# Minimum direct gap, electron affinity and ionisation energy of sheets that contain selenium

The table below holds the minimum direct gap, electron affinity and ionisation energy for 7 sheets that contain selenium. All values are computed with r2SCAN+D3(BJ)-ATM in the unnamed plane-wave code. The structures used here had already been relaxed with PBE+D3(BJ).

```
crystal             form  minimum direct gap (eV)  electron affinity (eV)  ionisation energy (eV)
Sn3Se2S4    single layer                      1.9                    5.19                    6.76
Hf4PtSe2S8  single layer                      1.2                    5.04                    6.13
Hf3Se5S         2 layers                      1.0                    5.07                    5.87
GaInSe2         2 layers                      1.6                    4.22                    5.83
ZrHf2Se6        3 layers                      0.7                    5.16                    5.78
Sb2Se3          4 layers                      1.1                    4.17                    5.15
BiSbTe2Se       2 layers                      0.7                    4.37                    5.03
```

As a rule, the ionisation energy is higher where the minimum direct gap is larger, though not in every case. Against this tendency, the ionisation energy of GaInSe2 (5.83 eV) is lower than that of Hf4PtSe2S8 (6.13 eV), although GaInSe2 has a larger minimum direct gap (1.6 eV against 1.2 eV).